For 17 crystals that contain platinum, I calculated the mean nearest-neighbour distance, density and formation energy with PW91 in SIESTA, and the results are in the table below. The mean atomic mass in the table is not a calculated result. It follows directly from the formula.

```
crystal      structure  mean nearest-neighbour distance (Å)  density (g/cm³)  formation energy (eV/atom)  mean atomic mass (u)
Nb3AlPtW3           R3                               2.6121             13.1                     −0.1506                 131.5
CoCu9Pt2        P4/mmm                               2.5736             11.3                     −0.0252                  85.1
PdPtSiGe            Pm                               2.5034             10.3                     −0.4877                 100.6
CuPt           WC type                               2.6904             15.2                     −0.1404                 129.3
Cs2AuPtH6        Fm-3m                               2.0716              6.7                     −0.2940                  66.4
MgPtAs2            R3m                               2.4668              6.1                     −0.0522                  92.3
Ti2Pt2SiGe       P-4m2                               2.5690              9.2                     −0.8957                  97.8
Al2PtRh           C2/m                               2.6062              9.8                     −0.7685                  88.0
CuPt         CsCl type                               2.6172             15.6                     −0.1122                 129.3
Ga4Ni3Pt            R3                               2.4492             10.0                     −0.4221                  81.3
Cu9Pt2Rh        P4/mmm                               2.6151             11.5                     −0.0716                  88.7
MnCoPdPt5         Pmm2                               2.7129             16.7                     −0.1809                 149.5
AuPt3       Cu3Au type                               2.8454             19.9                      0.0731                 195.6
CdPtAs2            R3m                               2.4814              7.5                      0.1212                 114.3
PtSi              Pnma                               2.4533             11.9                     −0.6304                 111.6
FePt3       Cu3Au type                               2.7701             17.7                     −0.2246                 160.3
NiCu9Pt2        P4/mmm                               2.5653             11.3                     −0.0780                  85.1
```

There is a tendency for a higher density to come with a larger mean nearest-neighbour distance. Compare PtSi with Al2PtRh. The density of PtSi is higher (11.9 g/cm³ against 9.8 g/cm³), and still its mean nearest-neighbour distance of 2.4533 Å is smaller than that of Al2PtRh, which is 2.6062 Å. AuPt3 has the largest mean nearest-neighbour distance in the table, at 2.8454 Å, and Cs2AuPtH6 the smallest, at 2.0716 Å.

Keep in mind that some of these crystals exist only on paper, and the calculations say nothing about whether each one can be made.